The table lists effective electron mass and band gap for 15 crystals that contain sulfur, calculated with LDA in GPAW. Structural relaxation was performed separately, with PBE. The column for mean atomic mass is derived from the composition alone. The calculations leave open whether every crystal here can be made. Several may exist only on paper.

| crystal | electron mass (mₑ) | mean atomic mass (u) | band gap (eV) |
|---|---|---|---|
| HfZnTl2S4 (C2/m) | 0.68 | 98 | 0.88 |
| Pb2TeS (Pm) | 0.58 | 144 | 0.43 |
| AlInS3 (R-3) | 0.11 | 48 | 1.04 |
| Zn5Te2Se2S (Cm) | 0.07 | 77 | 0.68 |
| ZnCd4HgS6 (Cm) | 0.07 | 76 | 0.55 |
| ScCuS2 (I-42d) | 1.01 | 43 | 1.10 |
| ZrSeS (I2_12_12_1) | 0.97 | 67 | 1.65 |
| LiZrCuS3 (Cmcm) | 0.49 | 43 | 0.44 |
| MgAlInS4 (Imma) | 0.36 | 42 | 1.45 |
| Pb2SeS (Fd-3m) | 0.13 | 131 | 0.37 |
| WSiGeS6 (P2) | 0.61 | 53 | 0.30 |
| Mg6Te3Se2S (P-62m) | 0.32 | 60 | 1.03 |
| CrAlCdS4 (Imma) | 0.38 | 46 | 0.71 |
| Li2GeS3 (Cc) | 0.52 | 30 | 2.17 |
| ZrCuAgS3 (Cmcm) | 0.34 | 60 | 0.45 |

From these data, no systematic connection between band gap and effective electron mass can be stated.